## Crystals that contain thorium: mean nearest-neighbour distance and density

For 9 crystals that contain thorium, the mean nearest-neighbour distance and density below were calculated with r2SCAN+SOC using the unnamed plane-wave code.

| crystal | structure | mean nearest-neighbour distance (Å) | density (g/cm³) |
|---|---|---|---|
| ThLuAl6 | P-6m2 | 2.82 | 5.913 |
| ThSi2 | I4/mmm | 2.75 | 7.771 |
| ThPTe | P4/nmm | 3.04 | 8.122 |
| ThGa4Co | Cmcm | 2.55 | 8.945 |
| Th3Na | Cu3Au type | 3.57 | 9.313 |
| Th2GaH4 | I4/mcm | 2.22 | 9.622 |
| Th2InH4 | I4/mcm | 2.24 | 9.774 |
| ThPb3 | Cu3Au type | 3.46 | 12.132 |
| ThAu2 | P6/mmm | 2.91 | 15.303 |

Knowing the mean nearest-neighbour distance says little here about the density. Th3Na has the largest mean nearest-neighbour distance in the table (3.57 Å), Th2GaH4 the smallest mean nearest-neighbour distance (2.22 Å).